The table below covers 13 crystals of space group I-4m2. Its columns give the density and mean nearest-neighbour distance. None of these values was measured. They come from optB88-vdW calculations in VASP. Unlike the other columns, the mean atomic mass depends only on the formula.

```
crystal	density (g/cm³)	mean atomic mass (u)	mean nearest-neighbour distance (Å)
GeBiSbTe4	6.509	130.5	3.05
GeBiSbSe4	6.211	102.8	2.87
GeBiSbS4	5.186	75.9	2.76
SrCuAuGe2	7.998	98.7	2.73
SrCuAgGe2	6.568	80.9	2.72
SrZnCuGe2	6.112	72.4	2.70
SrCuPdGe2	6.816	80.6	2.69
AlIn4As5	5.077	86.1	2.62
AlIn2AsP2	4.317	65.6	2.51
AlGa2AsP2	3.871	50.5	2.40
AlGaPN	4.413	35.4	2.30
AlB2AsP2	3.342	30.9	2.10
Al2InN3	4.787	35.1	1.96
```

The highest density belongs to SrCuAuGe2 (7.998 g/cm³). The lowest density belongs to AlB2AsP2 (3.342 g/cm³). In most cases a higher density goes with a higher mean atomic mass. Compare SrCuPdGe2 with GeBiSbSe4. The density is 6.816 g/cm³ for SrCuPdGe2 and 6.211 g/cm³ for GeBiSbSe4. By the tendency, you would expect the opposite of what we find: the mean atomic mass of SrCuPdGe2 is lower, 80.6 u against 102.8 u. Although GeBiSbSe4 has the heavier atoms, SrCuPdGe2 is denser. What decides it is the volume per atom, 27.47 Å³ in GeBiSbSe4 against 19.63 Å³ in SrCuPdGe2. Here is a group series: GeBiSbS4 5.186 g/cm³, GeBiSbSe4 6.211 g/cm³, GeBiSbTe4 6.509 g/cm³. Only one element is swapped, each time for the next one down. The density increases at each step. Here is a pair with almost the same density: GeBiSbTe4 at 6.509 g/cm³, SrCuAgGe2 at 6.568 g/cm³. The mean atomic mass tells them apart. It is 130.5 u for GeBiSbTe4 and 80.9 u for SrCuAgGe2. The 7 crystals that contain germanium have a mean density of 6.486 g/cm³. For the others the mean is 4.301 g/cm³.